# Density of states near the Fermi level and work function: calculated values for films that contain platinum

This table gives calculated values of the density of states near the Fermi level and work function for 10 films that contain platinum, obtained with PBEsol in the unnamed plane-wave code.

```
crystal          crystal structure                     film  DOS within 0.2 eV of the Fermi level (states/eV per atom)  work function (eV)
PdPt(101)                   P4/mmm                   11.2 Å                                                        1.9                5.57
PdPt2(110)                  I4/mmm                    9.8 Å                                                        1.8                5.57
Pt5Rh(110)                  P4/mmm                    5.8 Å                                                        1.8                5.69
Ni4PdPt2(11-20)                R3m                    6.6 Å                                                        1.7                4.88
V8Pt(101)                   I4/mmm                    5.7 Å                                                        1.4                3.93
Fe4CoPt5(110)               P4/mmm                    7.6 Å                                                        1.1                5.10
MnPt6Mo(111)                     –   9 Å, Mo at the surface                                                        0.8                5.53
Al5Co4Pt(110)               P4/mmm                    5.9 Å                                                        0.8                4.89
LaPt2SiGe(010)                   –  11 Å, La at the surface                                                        0.5                4.08
PtBi2(001)                    Pa-3                   10.1 Å                                                        0.4                4.07
```

Pt5Rh(110) has the largest work function in the table (5.69 eV). The smallest work function is found for V8Pt(101) (3.93 eV). As a rule, a higher density of states near the Fermi level goes with a larger work function, though not in every case. The tendency does not hold for Ni4PdPt2(11-20) and MnPt6Mo(111). The density of states near the Fermi level of Ni4PdPt2(11-20), 1.7 states/eV per atom, is higher than that of MnPt6Mo(111), 0.8 states/eV per atom, but its work function, 4.88 eV, is smaller than the 5.53 eV of MnPt6Mo(111). Likewise, V8Pt(101) has a higher density of states near the Fermi level than Al5Co4Pt(110) (1.4 states/eV per atom versus 0.8 states/eV per atom), while the work function of V8Pt(101) is smaller (3.93 eV versus 4.89 eV).